### Mean nearest-neighbour distance and density: results for crystals of space group Pm

We ran PET-OMat-S calculations in UPET 0.3.1 for 12 crystals of space group Pm. The table shows the resulting mean nearest-neighbour distance and density. Unlike the other columns, the mean atomic mass follows directly from the formula.

| crystal | mean atomic mass (u) | mean nearest-neighbour distance (Å) | density (g/cm³) |
|---|---|---|---|
| Ni3PdSiGe3 | 66 | 2.3761 | 7.8 |
| CoNi5Ir2Si8 | 60 | 2.3116 | 7.8 |
| AlGaCo2Cu2As2 | 61 | 2.3579 | 7.3 |
| NbMoSi2Ge2 | 65 | 2.5797 | 6.8 |
| Ti2TaNiSi4 | 56 | 2.4181 | 6.5 |
| ZnSnN2 | 53 | 2.0593 | 6.3 |
| MnRhB2P2 | 40 | 2.0872 | 6.0 |
| Cr3WO8 | 39 | 1.9230 | 5.5 |
| Ga3In3SbAs5 | 87 | 2.5722 | 5.2 |
| SnGeSiC | 58 | 2.1168 | 5.1 |
| AlIn2As3 | 80 | 2.5644 | 4.9 |
| Al4Ga4AsN7 | 35 | 1.9539 | 4.7 |

In mean nearest-neighbour distance, Cr3WO8 sits at the bottom with 1.9230 Å. NbMoSi2Ge2 sits at the top with 2.5797 Å. The mean atomic mass and the mean nearest-neighbour distance mostly go together: a higher mean atomic mass usually means a larger mean nearest-neighbour distance. Not all crystals follow this. CoNi5Ir2Si8 has a higher mean atomic mass than Ti2TaNiSi4, 60 u against 56 u. Its mean nearest-neighbour distance, 2.3116 Å, is still smaller than the 2.4181 Å of Ti2TaNiSi4.